The table below gives the formation energy, density and volume per atom of 10 crystals that contain indium. All values were calculated with r2SCAN in GPAW.

| crystal | formation energy (eV/atom) | density (g/cm³) | volume per atom (Å³) |
|---|---|---|---|
| In3SbAsP (Cm) | −0.3222 | 5.4 | 29.40 |
| InAg2Au (P3m1) | −0.0174 | 11.6 | 18.82 |
| AlGaInSb3 (P3m1) | −0.2395 | 5.2 | 30.93 |
| InS (wurtzite) | −0.4175 | 4.4 | 27.43 |
| In3SbAs2 (Imm2) | −0.3336 | 5.6 | 30.45 |
| GaIn5Sb6 (P3m1) | −0.2258 | 5.6 | 33.89 |
| BaInP (P6_3/mmc) | −0.6502 | 5.2 | 30.07 |
| GaIn2Sb3 (Imm2) | −0.2437 | 5.6 | 32.72 |
| InSb (zinc blende) | −0.2543 | 5.6 | 35.00 |
| InAu3Pd (P3m1) | −0.1168 | 13.5 | 19.96 |

As a rule, the density is higher where the formation energy is higher, though the rule is not strict. One exception is AlGaInSb3. Its formation energy is higher than that of In3SbAs2 (−0.2395 eV/atom against −0.3336 eV/atom), and still its density, at 5.2 g/cm³, is lower than that of In3SbAs2, at 5.6 g/cm³. Of the crystals in the table, InAg2Au has the highest formation energy (−0.0174 eV/atom) and BaInP the lowest (−0.6502 eV/atom).